Volume per atom, Young's modulus and density of crystals of space group C2/m that contain oxygen

This table holds the calculated volume per atom, Young's modulus and density of 14 crystals of space group C2/m that contain oxygen. The calculations were done in the unnamed plane-wave code at the PBEsol level. Keep in mind that the mean atomic mass comes from the chemical formula, not from the calculations.

| crystal | volume per atom (Å³) | Young's modulus (GPa) | density (g/cm³) | mean atomic mass (u) |
|---|---|---|---|---|
| Mg4NiO5 | 9.24 | 285.55 | 4.240 | 24 |
| ScGaO3 | 11.72 | 171.21 | 4.611 | 33 |
| Sr4MnPdO6 | 14.50 | 155.66 | 5.802 | 51 |
| GdGa3O6 | 12.48 | 154.49 | 6.152 | 46 |
| BaW2O6 | 14.91 | 111.51 | 7.439 | 67 |
| ScAl2Cu3O6 | 10.74 | 179.61 | 4.969 | 32 |
| La2AlGaO6 | 11.24 | 220.78 | 6.953 | 47 |
| Mg2V2O7 | 12.04 | 114.86 | 3.290 | 24 |
| Na2HfZnO4 | 11.52 | 146.02 | 6.376 | 44 |
| SiGe3O8 | 9.01 | 370.27 | 5.743 | 31 |
| Al2InCu3O6 | 11.05 | 173.15 | 5.701 | 38 |
| Lu2Pb2O7 | 16.55 | 65.88 | 7.995 | 80 |
| Ti3GeO8 | 10.12 | 297.34 | 4.708 | 29 |
| Sr2Sb2S3O2 | 21.28 | 67.20 | 4.742 | 61 |

Looking at the Young's modulus column, the values range from 65.88 GPa for Lu2Pb2O7 up to 370.27 GPa for SiGe3O8. The volume per atom and the Young's modulus tend to move in opposite directions: where the volume per atom is larger, the Young's modulus is usually lower. An exception: Sr4MnPdO6 has a volume per atom of 14.50 Å³ and Mg2V2O7 one of 12.04 Å³, so the volume per atom of Sr4MnPdO6 is larger. Even so, the Young's modulus of Sr4MnPdO6 (155.66 GPa) is higher than that of Mg2V2O7 (114.86 GPa).